We calculated the bulk modulus, Young's modulus and density of 11 crystals of space group C2 that contain carbon with PET-OMat-S in UPET 0.3.1, and the results are listed below.

```
crystal	bulk modulus (GPa)	Young's modulus (GPa)	density (g/cm³)
Fe5NiC2	201	198.08	7.53
Hf2Nb4C5	222	367.99	9.31
GeSnPb6C4	56	69.28	8.42
Ta4Nb2CN2	258	280.45	12.74
Mg3ZnC4N8	62	48.26	2.19
Ni5PdC2	186	157.12	8.43
NiPd5C2	153	128.68	9.93
Ta2Nb4CN2	244	269.24	10.30
Si3Pb2C5	154	280.58	7.02
Fe3Ni3C2	216	215.58	7.72
Ta3Nb3C4N2	275	369.11	10.29
```

The density and the bulk modulus mostly go up together in this table: a higher density usually comes with a higher bulk modulus. Not every crystal fits, though. NiPd5C2 has a higher density than Fe3Ni3C2 (9.93 g/cm³ against 7.72 g/cm³), yet a lower bulk modulus (153 GPa against 216 GPa). On average, the density is 11.11 g/cm³ for the 3 crystals that contain tantalum and 7.57 g/cm³ for the rest.